## Table of substitution energy, distance to the site's neighbours and change in volume per atom for point defects in crystals that contain nitrogen

For 13 point defects in crystals that contain nitrogen, the substitution energy, distance to the site's neighbours and change in volume per atom were calculated with MACE-MPA-0+D3(BJ) using MACE 0.3.16, and the results are collected in the table below.

```
crystal    crystal structure                      defect  substitution energy (eV)  mean distance to neighbours (Å)  change in volume (%)
ZnGeN2                   R3m  Al-doped, cell of 28 atoms                    -2.676                             1.89                -0.588
Si2SnN4                   Cc   O-doped, cell of 28 atoms                    -2.391                             1.80                 0.368
Al2Ga2P3N                 C2   O-doped, cell of 32 atoms                    -2.304                             2.11                 0.441
Al6As3P2N               P31m  Er-doped, cell of 36 atoms                    -0.563                             2.26                 1.957
TiIN                    Pmmn  Br-doped, cell of 24 atoms                    -0.502                             2.62                -0.241
Ga2InN3                   R3  As-doped, cell of 24 atoms                     1.787                             2.40                 6.488
Mg2SiSnN4                 C2  Bi-doped, cell of 32 atoms                     2.155                             2.20                 1.395
Sc2InN3               I4/mmm   C-doped, cell of 30 atoms                     2.768                             2.28                 0.789
YSc3Al2N6                 C2  Cd-doped, cell of 36 atoms                     3.491                             2.36                 2.326
Ca2NCl                  R-3m  Si-doped, cell of 28 atoms                     3.540                             2.72                 5.910
Sc5AlN6                 P2/m   C-doped, cell of 24 atoms                     3.850                             2.24                 1.303
GaN              zinc blende  Si-doped, cell of 32 atoms                     4.669                             2.22                 4.038
ScAlN2                  R-3m  Hg-doped, cell of 32 atoms                     6.846                             2.27                 4.045
```

Sorting the table by change in volume per atom shows the substitution energy generally increasing as well, with some exceptions. The tendency does not hold for As-doped Ga2InN3 and C-doped Sc5AlN6. The change in volume per atom is 6.488 % for As-doped Ga2InN3 and 1.303 % for C-doped Sc5AlN6, while the substitution energy is 1.787 eV and 3.850 eV respectively, so the substitution energy of As-doped Ga2InN3 is lower. For the 4 entries that contain scandium, the mean substitution energy comes to 4.239 eV. For all other entries it is 0.413 eV. Only neutral defects are considered, and atoms added or removed are exchanged with the pure elements.